## The formation energy, mean nearest-neighbour distance and density of crystals that contain platinum

For 14 crystals that contain platinum, the formation energy, mean nearest-neighbour distance and density were calculated with PBEsol using VASP 6.6.1, and the results are collected in the following table.

```
crystal      structure  formation energy (eV/atom)  mean nearest-neighbour distance (Å)  density (g/cm³)
NiAu2Pt           P2/m                      0.0868                                2.704             18.0
AlPtW6           P-4m2                     -0.0357                                2.550             17.9
PtRuRe2Si2      Pmn2_1                     -0.2830                                2.356             14.7
Co3Pd3PtW        P-4m2                      0.0029                                2.580             13.9
Co2CuPt           P2/m                      0.0619                                2.545             13.0
Ta3PtSi4            Pm                     -0.3833                                2.472             11.7
PtIrO4            Cmmm                     -0.7160                                1.967             11.6
CoNi6Pt          Fm-3m                     -0.0132                                2.503             11.3
BaPt3O6           Cmmm                     -0.9936                                2.057             10.5
Mn5Co4Pt        P4/mmm                     -0.0205                                2.465              9.9
Al4CoNiPt2      P4/mmm                     -0.7895                                2.576              9.8
MgPtO2            R-3m                     -1.5035                                1.946              9.3
Ni4Pt3RuSi8         Pm                     -0.6492                                2.324              9.0
MgMnPtO4          Imma                     -1.4375                                1.958              7.0
```

In this set, NiAu2Pt stands at the top in mean nearest-neighbour distance, with 2.704 Å, and MgPtO2 at the bottom, with 1.946 Å. In general, the formation energy is higher where the mean nearest-neighbour distance is larger, with some exceptions. Not every pair follows this rule. With 2.576 Å against 2.465 Å, Al4CoNiPt2 has a larger mean nearest-neighbour distance than Mn5Co4Pt, but its formation energy is lower: -0.7895 eV/atom compared with -0.0205 eV/atom. The crystals PtIrO4 and MgPtO2 have nearly the same mean nearest-neighbour distance (1.967 Å and 1.946 Å), but clearly different values of formation energy (-0.7160 eV/atom and -1.5035 eV/atom).